My calculations with r2SCAN in VASP 6.6.1 gave the density of states near the Fermi level and work function of the 10 films that contain tin shown in the table. All structures were taken from an earlier relaxation with PBEsol.

```
crystal	crystal structure	film	DOS within 0.2 eV of the Fermi level (states/eV per atom)	work function (eV)
Ge3Sn2Pb3(0001)	–	11 Å, Ge at the surface	0.5	4.57
GeSn2Pb3(010)	Imm2	20.9 Å	0.2	4.37
PdSn4(001)	Ccce	9.6 Å	0.4	4.51
Zr2SnC(11-20)	P6_3/mmc	6.7 Å	0.6	3.23
SnP3(10-11)	R-3m	5.4 Å	0.3	4.10
Ag3Sn(100)	Pmmn	11.9 Å	0.3	4.46
AuSn4(001)	Ccce	6.4 Å	0.4	4.16
CuAg2Sn(100)	Pmn2_1	6.9 Å	0.3	4.50
IrSn2(111)	fluorite	11.0 Å	0.6	4.58
SnPb3(0001)	P6_3/mmc	14.1 Å	0.7	3.74
```

The density of states near the Fermi level ranges from 0.2 states/eV per atom for GeSn2Pb3(010) to 0.7 states/eV per atom for SnPb3(0001). The work function and the density of states near the Fermi level do not seem to be related in any clear way here.